**Mean nearest-neighbour distance, density, band gap and effective hole mass for a set of crystals that contain zinc**

The mean nearest-neighbour distance, density, band gap and effective hole mass given here for 15 crystals that contain zinc are calculated values, obtained with rev-vdW-DF2 in CP2K 2026.2.

```json
[
  {"crystal": "ZnCd3Te4", "structure": "P3m1", "mean nearest-neighbour distance (Å)": 2.79, "density (g/cm³)": 5.5, "band gap (eV)": 0.432, "hole mass (mₑ)": 0.125},
  {"crystal": "SrZn2P2", "structure": "P-3m1", "mean nearest-neighbour distance (Å)": 2.59, "density (g/cm³)": 4.5, "band gap (eV)": 0.722, "hole mass (mₑ)": 0.195},
  {"crystal": "MgSc4ZnSe8", "structure": "F-43m", "mean nearest-neighbour distance (Å)": 2.58, "density (g/cm³)": 4.3, "band gap (eV)": 0.487, "hole mass (mₑ)": 0.345},
  {"crystal": "Zn2Cd2Te3Se", "structure": "R3m", "mean nearest-neighbour distance (Å)": 2.66, "density (g/cm³)": 5.4, "band gap (eV)": 0.310, "hole mass (mₑ)": 0.139},
  {"crystal": "Zn2Cd2SeS3", "structure": "P3m1", "mean nearest-neighbour distance (Å)": 2.46, "density (g/cm³)": 4.6, "band gap (eV)": 0.930, "hole mass (mₑ)": 0.297},
  {"crystal": "LiZnPSe4", "structure": "I-4", "mean nearest-neighbour distance (Å)": 2.33, "density (g/cm³)": 4.0, "band gap (eV)": 1.347, "hole mass (mₑ)": 0.685},
  {"crystal": "Mg3ZnSe4", "structure": "P-43m", "mean nearest-neighbour distance (Å)": 2.54, "density (g/cm³)": 3.6, "band gap (eV)": 1.898, "hole mass (mₑ)": 0.388},
  {"crystal": "Sr2ZnP2", "structure": "I4/mmm", "mean nearest-neighbour distance (Å)": 2.54, "density (g/cm³)": 3.4, "band gap (eV)": 0.342, "hole mass (mₑ)": 0.393},
  {"crystal": "LiZnPTeSe3", "structure": "P1", "mean nearest-neighbour distance (Å)": 2.37, "density (g/cm³)": 4.2, "band gap (eV)": 0.881, "hole mass (mₑ)": 0.613},
  {"crystal": "Zn3CdTe4", "structure": "P-43m", "mean nearest-neighbour distance (Å)": 2.71, "density (g/cm³)": 5.4, "band gap (eV)": 0.830, "hole mass (mₑ)": 0.158},
  {"crystal": "Mg3ZnSe4", "structure": "R-3m", "mean nearest-neighbour distance (Å)": 2.74, "density (g/cm³)": 4.5, "band gap (eV)": 0.675, "hole mass (mₑ)": 0.578},
  {"crystal": "Zn3WN4", "structure": "Pmn2_1", "mean nearest-neighbour distance (Å)": 1.94, "density (g/cm³)": 7.3, "band gap (eV)": 2.441, "hole mass (mₑ)": 1.408},
  {"crystal": "MgZn3Se4", "structure": "P-43m", "mean nearest-neighbour distance (Å)": 2.50, "density (g/cm³)": 4.6, "band gap (eV)": 1.278, "hole mass (mₑ)": 0.254},
  {"crystal": "Zn3CdS4", "structure": "P-43m", "mean nearest-neighbour distance (Å)": 2.39, "density (g/cm³)": 4.2, "band gap (eV)": 1.546, "hole mass (mₑ)": 0.337},
  {"crystal": "LiZnPTe2Se2", "structure": "C2", "mean nearest-neighbour distance (Å)": 2.41, "density (g/cm³)": 4.4, "band gap (eV)": 0.632, "hole mass (mₑ)": 0.587}
]
```

The effective hole mass ranges from 0.125 mₑ for ZnCd3Te4 to 1.408 mₑ for Zn3WN4. In most cases, the mean nearest-neighbour distance is smaller where the effective hole mass is larger. One departure is seen for Mg3ZnSe4 (R-3m), whose effective hole mass of 0.578 mₑ is larger than the 0.254 mₑ of MgZn3Se4, while its mean nearest-neighbour distance of 2.74 Å is larger than the 2.50 Å of MgZn3Se4. Averaged over the 5 crystals that contain cadmium, the effective hole mass is 0.211 mₑ, compared with 0.545 mₑ for the rest of the table.